We calculated transverse speed of sound and elastic constant C11 for 14 crystals of space group R3. All values come from SevenNet-l3i5 calculations carried out in SevenNet.

```
crystal     transverse speed of sound (km/s)  C11 (GPa)
Al2Cu3S6                                2.29         66
Sc2GaInSe6                              1.60         77
Sc2GaInS6                               2.51        110
ScTiBi2O6                               2.03        124
LiTaNbAgO6                              2.28        154
In2GeSnO6                               2.59        214
TiFe2BiO6                               2.21        225
ZnCdSn2O6                               2.36        244
MgIn2GeO6                               3.44        278
Sc2GaInO6                               3.62        285
CrFeCo6Si8                              3.42        293
ScAlIn2O6                               3.61        296
Mg2GeSnO6                               4.19        304
YAl2GaO6                                4.02        323
```

In most pairs of crystals, the one with the higher elastic constant C11 also has the higher transverse speed of sound. The comparison of TiFe2BiO6 with Sc2GaInS6 runs against the tendency: the elastic constant C11 of TiFe2BiO6 is higher (225 GPa against 110 GPa), whereas its transverse speed of sound is lower (2.21 km/s against 2.51 km/s).